## Table of mean nearest-neighbour distance and density for crystals of space group Fddd

The following mean nearest-neighbour distance and density of 12 crystals of space group Fddd were calculated with UPET at the PET-OMAD-S level. Mean atomic masses are taken from the formulas, not from the calculations.

```
crystal	mean atomic mass (u)	mean nearest-neighbour distance (Å)	density (g/cm³)
HfGe2	108	2.713	10.38
TaSi2	79	2.545	9.16
Nb	93	2.738	8.66
NbGe2	79	2.635	8.30
ZrGe2	79	2.734	7.42
TiGe2	64	2.607	6.90
Cs2Pd3Se4	100	2.737	5.89
Rb2Pd3Se4	90	2.706	5.63
Cs2NbCuSe4	92	2.719	4.72
Cs2TaAgS4	85	2.624	4.51
Na2SO4	20	1.735	2.64
NaH2N	10	1.382	1.42
```

A larger mean nearest-neighbour distance generally goes with a higher mean atomic mass across these crystals. Compare ZrGe2 with Rb2Pd3Se4: the mean nearest-neighbour distance is 2.734 Å against 2.706 Å, while the mean atomic mass is 79 u against 90 u, so the mean atomic mass of ZrGe2 is lower despite its larger mean nearest-neighbour distance. Another counterexample comes from Nb, whose mean nearest-neighbour distance (2.738 Å) is larger than that of HfGe2 (2.713 Å). Its mean atomic mass, however, is lower, at 93 u versus 108 u for HfGe2. In TiGe2 2.607 Å, ZrGe2 2.734 Å, HfGe2 2.713 Å, one element moves down its group, and the mean nearest-neighbour distance rises at some steps and falls at others. The mean nearest-neighbour distances span 1.382 Å (NaH2N) to 2.738 Å (Nb).